The table below gives the net spin moment per atom and degree of spin polarisation near the Fermi level of 11 crystals that contain silver, as calculated with r2SCAN in VASP. Structural relaxation had been carried out beforehand with PBE. No calculation was needed for the mean atomic mass, since it follows from the formula.

| crystal | net moment per atom (μB) | degree of spin polarisation (%) | mean atomic mass (u) |
|---|---|---|---|
| Cd3CoCu3Ag (P4mm) | 0.23 | 7.78 | 86.83 |
| AgPtRu4 (P4/mmm) | 0.85 | 10.82 | 117.87 |
| Nb3CoAgMo3 (R3) | 0.27 | 16.14 | 91.67 |
| CoCuAg2 (P-6m2) | 0.50 | 37.54 | 84.55 |
| MnAgP (P-62m) | 1.60 | 42.58 | 64.59 |
| PrAg2Si2 (I4/mmm) | 0.46 | 43.08 | 82.56 |
| Co2Cu2Ag (R3m) | 0.74 | 50.48 | 70.57 |
| Co2Cu4Ag (C2/m) | 0.54 | 52.48 | 68.56 |
| Co3Ag (Cu3Au type) | 1.46 | 65.71 | 71.17 |
| Co3Ag (I4/mmm) | 1.44 | 65.82 | 71.17 |
| TiAg2PbO4 (I-4m2) | 0.02 | 71.12 | 66.85 |

The degree of spin polarisation near the Fermi level and the mean atomic mass broadly run in opposite directions: the crystals with a higher degree of spin polarisation near the Fermi level mostly have a lower mean atomic mass. This does not hold for Co3Ag (I4/mmm) and MnAgP. The degree of spin polarisation near the Fermi level of Co3Ag (I4/mmm) is higher (65.82 % against 42.58 %), but its mean atomic mass is higher, at 71.17 u against 64.59 u. The highest degree of spin polarisation near the Fermi level in the table is found for TiAg2PbO4 (71.12 %), and the lowest for Cd3CoCu3Ag (7.78 %).